Listed below are the electron affinity and ionisation energy of 9 single layers. All values were obtained from PBE+D4 calculations in CP2K. Atomic positions and cell parameters were taken from earlier relaxations with PBE+D3(BJ).

```
crystal,electron affinity (eV),ionisation energy (eV)
AlCl3,2.53,8.0
In2Cd2O5,7.00,7.9
MgZnBr4,3.58,7.1
CuCl2,5.95,7.0
CdSbSe3,4.80,5.7
Sb2TeSe2,4.55,5.4
As4Se3S3,4.41,5.3
Tl2O,3.83,4.7
Bi2Te3,3.59,4.6
```

The data give no indication of a systematic dependence of the ionisation energy on the electron affinity. AlCl3 has the highest ionisation energy of all entries, 8.0 eV, while Bi2Te3 has the lowest ionisation energy, 4.6 eV. For MgZnBr4 and Bi2Te3, the electron affinity differs only slightly (3.58 eV against 3.59 eV), whereas the ionisation energy differs considerably (7.1 eV against 4.6 eV).